### Results for single layers, minimum direct gap and ionisation energy

The table lists minimum direct gap and ionisation energy for 8 single layers, all calculated with PBE+D3(BJ) in VASP. Before these calculations, all crystal structures had been relaxed with PBE.

```
crystal	minimum direct gap (eV)	ionisation energy (eV)
Bi2Se2O	1.1	5.30
InAgI2	2.2	5.57
Bi2Te2O	0.8	5.04
Bi2S2O	1.0	5.17
CuAgI2	1.7	5.13
Al2SeS	2.0	5.97
GeSnI4	2.4	5.82
BaSn2PbF8	4.4	6.02
```

Crystals with a larger minimum direct gap tend to have a higher ionisation energy as well, though not in every case. Not every pair follows the tendency. The minimum direct gap of InAgI2 is larger than that of Al2SeS (2.2 eV versus 2.0 eV), while its ionisation energy of 5.57 eV is lower than the 5.97 eV of Al2SeS.